### The maximum zone-centre phonon frequency without LO shift, density and minimum direct gap of crystals that contain bromine

The table covers 8 crystals that contain bromine. Its columns give the maximum zone-centre phonon frequency without LO shift, density and minimum direct gap, as calculated with r2SCAN in VASP 6.6.1.

| crystal | max. phonon at Γ, no LO shift (cm⁻¹) | density (g/cm³) | minimum direct gap (eV) |
|---|---|---|---|
| TlBr (CsCl type) | 33 | 7.398 | 2.3 |
| Li3BrO (Pm-3m) | 482 | 3.131 | 5.2 |
| K2BrCl (P4/mmm) | 148 | 2.384 | 5.4 |
| SnBrCl (Cmmm) | 210 | 3.804 | 2.2 |
| KTlBr2 (P-3m1) | 129 | 4.555 | 3.7 |
| CsBrO3 (R3m) | 796 | 4.316 | 4.5 |
| CaBr2 (rutile) | 209 | 3.274 | 5.0 |
| Cu4Br3Cl (Pm-3m) | 155 | 5.935 | 1.7 |

Of the crystals in the table, TlBr has the highest density, at 7.398 g/cm³. K2BrCl has the lowest, at 2.384 g/cm³. Crystals with a larger minimum direct gap mostly have a lower density. The tendency does not hold for KTlBr2 and SnBrCl. The minimum direct gap of KTlBr2 is larger: 3.7 eV against 2.2 eV. But its density is higher: 4.555 g/cm³ against 3.804 g/cm³.